We calculated the densities of states near the Fermi level of 8 crystals of space group I4/mmm that contain silver with WC in FLEUR. The table gives the values. Structural relaxation had been carried out earlier with PBE, and the relaxed structures were used as given. The column for mean atomic mass was filled in from the formulas, not from the calculations.

| crystal | DOS within 0.2 eV of the Fermi level (states/eV per atom) | mean atomic mass (u) |
|---|---|---|
| LuAg2 | 0.4 | 130.2 |
| In2Ag | 0.4 | 112.5 |
| LiTlAg2 | 0.3 | 106.8 |
| Ag4AsI | 0.4 | 105.6 |
| Zr2Ag | 0.6 | 96.8 |
| TaAl2Ag | 0.7 | 85.7 |
| MnNi4Ag3 | 1.0 | 76.7 |
| Ti2Ag | 0.7 | 67.9 |

On the whole, the mean atomic mass was lower where the density of states near the Fermi level was higher, although the tendency was not strict. Against this tendency, LuAg2 had a higher density of states near the Fermi level than LiTlAg2 (0.4 states/eV per atom against 0.3 states/eV per atom) but a mean atomic mass that was higher (130.2 u against 106.8 u). The highest density of states near the Fermi level in the table was found for MnNi4Ag3 (1.0 states/eV per atom), the lowest density of states near the Fermi level for LiTlAg2 (0.3 states/eV per atom).